A survey of elastic constant C33, elastic constant C12 and density in crystals of four elements

For 12 crystals of four elements, the elastic constant C33, elastic constant C12 and density were calculated with PBE, using VASP 6.6.1. The results are collected in the table that follows.

```
crystal     structure  C33 (GPa)  C12 (GPa)  density (g/cm³)
LuScAl2O6       P-3m1        289     124.45             5.57
Zr2Co2SbP         R3m        248      97.36             7.29
RbScCdN2        P-4m2         70      56.02             4.12
LiTa2AgO6          R3        221      54.16             8.00
AlGeAsSe       P4/mmm        180      50.75             5.17
KAg2PS4         I-42m         33      43.50             3.67
Al2GaInSb4      P-42m         68      32.94             4.76
KScPBr            R3m         58      25.89             2.98
AlIn2SbP2       I-4m2         78      25.03             4.48
AlGaIn2As4      P-4m2         82      23.18             4.91
BaIn2SbP       P6_3mc         69      21.49             5.22
Mg2CdBiCl3     P4/mmm         88      18.02             4.30
```

The highest elastic constant C33 in the table belongs to LuScAl2O6 (289 GPa), the lowest to KAg2PS4 (33 GPa). Read row by row, the table suggests that the elastic constant C33 mostly follows the density upward. One departure from the rule concerns BaIn2SbP and Mg2CdBiCl3. Although BaIn2SbP has the higher density (5.22 g/cm³, compared with 4.30 g/cm³), its elastic constant C33 of 69 GPa is lower than the 88 GPa of Mg2CdBiCl3. AlGeAsSe and BaIn2SbP have nearly the same density, 5.17 g/cm³ and 5.22 g/cm³, but clearly different elastic constants C33: 180 GPa and 69 GPa.